### Table of volume per atom and density for crystals with the bcc structure

Calculations with LDA in the unnamed code give the volume per atom and density of the 8 crystals with the bcc structure shown in the table.

| crystal | volume per atom (Å³) | density (g/cm³) |
|---|---|---|
| La | 33.13 | 7.0 |
| Li | 19.03 | 0.6 |
| Fe | 10.41 | 8.9 |
| I | 31.79 | 6.6 |
| Tl | 27.27 | 12.4 |
| Ta | 17.25 | 17.4 |
| In | 24.86 | 7.7 |
| Si | 14.09 | 3.3 |

Reading down the density column, the highest value is that of Ta, 17.4 g/cm³, and the lowest value is that of Li, 0.6 g/cm³. No clear trend connects the volume per atom with the density for these crystals. Density follows from two quantities: the mean atomic mass in u and the volume per atom in Å³. Their ratio, times 1.6605, is the density in g/cm³.